The following table contains calculated elastic constant C44, transverse speed of sound, Poisson's ratio and mean nearest-neighbour distance for 13 crystals of space group P3m1. The calculations used PET-MAD-S 1.6 as implemented in UPET.

```
crystal      C44 (GPa)  transverse speed of sound (km/s)  Poisson's ratio  mean nearest-neighbour distance (Å)
Ta2Nb2CN3          197                              4.13             0.21                                2.222
Al3B3Sb5P           40                              3.09             0.24                                2.323
AlGaSbAs            28                              2.69             0.26                                2.514
Ga2InP3             37                              3.09             0.26                                2.387
Al3GaSb2As2         27                              2.75             0.27                                2.520
Al3GaIn2N6          74                              4.14             0.28                                1.936
Zn3TeSeS            26                              2.40             0.29                                2.428
AlGa5As2N4          56                              3.25             0.29                                2.016
CuAgRhIr            54                              2.43             0.30                                2.655
HfNbSi              76                              2.29             0.34                                2.572
Zn2Cd2SeS3          19                              2.15             0.34                                2.401
YGaN2               36                              2.77             0.36                                2.021
Cd6TeSeS4           13                              1.74             0.37                                2.573
```

The table shows a tendency for the transverse speed of sound and the mean nearest-neighbour distance to vary in opposite directions. Although Al3GaSb2As2 has a higher transverse speed of sound than Zn2Cd2SeS3 (2.75 km/s and 2.15 km/s), its mean nearest-neighbour distance of 2.520 Å is larger than the 2.401 Å of Zn2Cd2SeS3. The largest and smallest values of the mean nearest-neighbour distance are those of CuAgRhIr (2.655 Å) and Al3GaIn2N6 (1.936 Å).